# Values of minimum direct gap, mean nearest-neighbour distance and electron affinity for films with (10-10) faces that contain antimony

Here you'll find 8 films with (10-10) faces that contain antimony. For each, the minimum direct gap, mean nearest-neighbour distance and electron affinity were calculated with PBE in VASP.

```json
[
  {"crystal": "In2SbAs(10-10)", "crystal structure": "–", "film": "8 Å, Sb at the surface", "minimum direct gap (eV)": 0.28, "mean nearest-neighbour distance (Å)": 2.708, "electron affinity (eV)": 4.0},
  {"crystal": "InSb(10-10)", "crystal structure": "wurtzite", "film": "16.2 Å", "minimum direct gap (eV)": 0.29, "mean nearest-neighbour distance (Å)": 2.850, "electron affinity (eV)": 4.2},
  {"crystal": "Na3Sb(10-10)", "crystal structure": "P6_3/mmc", "film": "4.6 Å", "minimum direct gap (eV)": 0.37, "mean nearest-neighbour distance (Å)": 2.869, "electron affinity (eV)": 2.4},
  {"crystal": "LiZnSb(10-10)", "crystal structure": "P6_3mc", "film": "15.5 Å", "minimum direct gap (eV)": 0.63, "mean nearest-neighbour distance (Å)": 2.675, "electron affinity (eV)": 3.9},
  {"crystal": "GaSb(10-10)", "crystal structure": "wurtzite", "film": "7.6 Å", "minimum direct gap (eV)": 0.68, "mean nearest-neighbour distance (Å)": 2.652, "electron affinity (eV)": 4.0},
  {"crystal": "Al3Ga3Sb3As2P(10-10)", "crystal structure": "P31m", "film": "18.8 Å", "minimum direct gap (eV)": 0.81, "mean nearest-neighbour distance (Å)": 2.496, "electron affinity (eV)": 4.0},
  {"crystal": "Al3Ga2InSb6(10-10)", "crystal structure": "P31m", "film": "6.7 Å", "minimum direct gap (eV)": 0.99, "mean nearest-neighbour distance (Å)": 2.688, "electron affinity (eV)": 4.5},
  {"crystal": "AlSb(10-10)", "crystal structure": "wurtzite", "film": "11.4 Å", "minimum direct gap (eV)": 1.09, "mean nearest-neighbour distance (Å)": 2.666, "electron affinity (eV)": 3.8}
]
```

For this set, the electron affinity and the mean nearest-neighbour distance look largely unrelated.